The table lists the electron affinity, ionisation energy and band gap of 20 sheets that contain oxygen. All values come from calculations with HSE06@PBE in GPAW. The crystal structures come from an earlier relaxation with a different method, PBE+D3(BJ).

| crystal | form | electron affinity (eV) | ionisation energy (eV) | band gap (eV) |
|---|---|---|---|---|
| Mg4H2O5 | 2 layers | 0.82 | 4.983 | 4.167 |
| MgH2O2 | 5 layers | 0.85 | 5.871 | 5.017 |
| AlHO2 | 2 layers | 0.99 | 7.046 | 6.055 |
| MgZnH4O4 | 2 layers | 1.03 | 5.477 | 4.442 |
| ZrP2H2O6 | single layer | 1.47 | 7.892 | 6.421 |
| Li2TeO3 | 2 layers | 1.82 | 6.450 | 4.633 |
| HfO2 | 3 layers | 2.61 | 9.053 | 6.439 |
| PbO | 4 layers | 2.73 | 5.454 | 2.719 |
| SnO | 4 layers | 3.20 | 5.518 | 2.315 |
| Hg2SiO4 | 2 layers | 3.73 | 7.985 | 4.255 |
| AsPO4 | single layer | 3.89 | 10.032 | 6.146 |
| Hg2GeO4 | 2 layers | 4.27 | 7.969 | 3.696 |
| BiClO | 2 layers | 4.54 | 8.203 | 3.667 |
| Bi2BrClO2 | 2 layers | 4.59 | 7.929 | 3.336 |
| InBrO | 2 layers | 4.69 | 7.964 | 3.272 |
| ZrMo2O8 | single layer | 4.89 | 9.994 | 5.107 |
| LiIO4 | single layer | 5.14 | 9.816 | 4.672 |
| AgNO2 | 3 layers | 5.39 | 7.514 | 2.123 |
| Ge2CO2 | 3 layers | 5.62 | 8.464 | 2.846 |
| SnO2 | 3 layers | 5.97 | 9.579 | 3.606 |

As a rule, the electron affinity is larger where the ionisation energy is higher, with some exceptions. One exception involves HfO2 and AgNO2. The ionisation energy of HfO2 (9.053 eV) exceeds that of AgNO2 (7.514 eV), while its electron affinity (2.61 eV) is smaller than that of AgNO2 (5.39 eV). AlHO2 and PbO also break the tendency. The ionisation energy of AlHO2 is higher (7.046 eV against 5.454 eV), but its electron affinity is smaller, at 0.99 eV against 2.73 eV. A similar ionisation energy does not mean a similar electron affinity: ZrP2H2O6 has 7.892 eV and 1.47 eV, Hg2GeO4 has 7.969 eV and 4.27 eV.